This table gives calculated values of the band gap, volume per atom and effective hole mass for 9 crystals that contain potassium. The calculations were carried out with PBEsol in Quantum ESPRESSO. The mean atomic mass needs no calculation, since it is determined by the formula of each crystal.

```json
[
  {"crystal": "KCu3O2", "structure": "R-3m", "band gap (eV)": 1.3, "volume per atom (Å³)": 16.14, "mean atomic mass (u)": 44, "hole mass (mₑ)": 3.068},
  {"crystal": "K3LiNb4O12", "structure": "R3m", "band gap (eV)": 2.3, "volume per atom (Å³)": 12.71, "mean atomic mass (u)": 34, "hole mass (mₑ)": 1.559},
  {"crystal": "Rb2KAsF6", "structure": "Fm-3m", "band gap (eV)": 4.5, "volume per atom (Å³)": 18.74, "mean atomic mass (u)": 40, "hole mass (mₑ)": 1.929},
  {"crystal": "KLiTe", "structure": "P6_3/mmc", "band gap (eV)": 2.4, "volume per atom (Å³)": 30.03, "mean atomic mass (u)": 58, "hole mass (mₑ)": 0.540},
  {"crystal": "KN3", "structure": "R-3m", "band gap (eV)": 4.3, "volume per atom (Å³)": 20.01, "mean atomic mass (u)": 20, "hole mass (mₑ)": 2.176},
  {"crystal": "K3LaY2Te6", "structure": "C2/m", "band gap (eV)": 1.2, "volume per atom (Å³)": 35.30, "mean atomic mass (u)": 100, "hole mass (mₑ)": 0.362},
  {"crystal": "K4H3F", "structure": "Pm-3m", "band gap (eV)": 3.3, "volume per atom (Å³)": 20.50, "mean atomic mass (u)": 22, "hole mass (mₑ)": 1.114},
  {"crystal": "KBr", "structure": "CsCl type", "band gap (eV)": 4.0, "volume per atom (Å³)": 30.13, "mean atomic mass (u)": 60, "hole mass (mₑ)": 1.010},
  {"crystal": "KYS2", "structure": "R-3m", "band gap (eV)": 2.2, "volume per atom (Å³)": 24.96, "mean atomic mass (u)": 48, "hole mass (mₑ)": 0.537}
]
```

The values of effective hole mass span the interval between K3LaY2Te6, at 0.362 mₑ, and KCu3O2, at 3.068 mₑ. Crystals with a larger effective hole mass tend to have a smaller volume per atom, although the relation is not strict. The comparison of KN3 with K3LiNb4O12 runs against this pattern. Although KN3 has a larger effective hole mass (2.176 mₑ versus 1.559 mₑ), its volume per atom of 20.01 Å³ is larger than that of K3LiNb4O12 (12.71 Å³).